Listed are 8 crystals that contain germanium together with their effective electron mass, effective hole mass and minimum direct gap. The numbers come from calculations with r2SCAN, run in VASP 6.6.1. Be aware that the structures were not relaxed with the same method. The relaxation was done earlier with rev-vdW-DF2. The mean atomic mass is not a calculated result. It follows directly from the chemical formula.

```
crystal	electron mass (mₑ)	hole mass (mₑ)	minimum direct gap (eV)	mean atomic mass (u)
MgGeO2 (Cm)	0.77	1.76	2.29	32.23
Ge2SnTeSe2 (P3m1)	0.33	0.11	0.45	91.59
Ge3SnS4 (Pm)	0.25	0.46	1.39	58.10
YGeSb3Te7 (P3m1)	0.48	0.10	0.46	118.33
Ge8Te3Se4S (Pm)	0.27	0.26	0.57	81.99
ScGeSb3Te7 (P3m1)	0.20	0.09	0.40	114.67
GeBi2Te4 (R-3m)	0.13	0.09	0.73	143.00
GeSn7O8 (Cm)	0.35	0.98	1.87	64.47
```

The minimum direct gap mostly follows the effective hole mass. Crystals whose effective hole mass is larger generally show a larger minimum direct gap. Ge2SnTeSe2 runs against this trend. Its effective hole mass is larger than that of GeBi2Te4 (0.11 mₑ against 0.09 mₑ), yet its minimum direct gap is smaller (0.45 eV against 0.73 eV). If you separate out the 5 crystals that contain tellurium, their mean minimum direct gap comes to 0.52 eV. The remaining crystals have a mean of 1.85 eV. The largest minimum direct gap in the table belongs to MgGeO2, at 2.29 eV. At the other end, ScGeSb3Te7 has the smallest minimum direct gap, at 0.40 eV.

Calculations of this kind do not tell whether all of these crystals can be made, and some of them exist only on paper.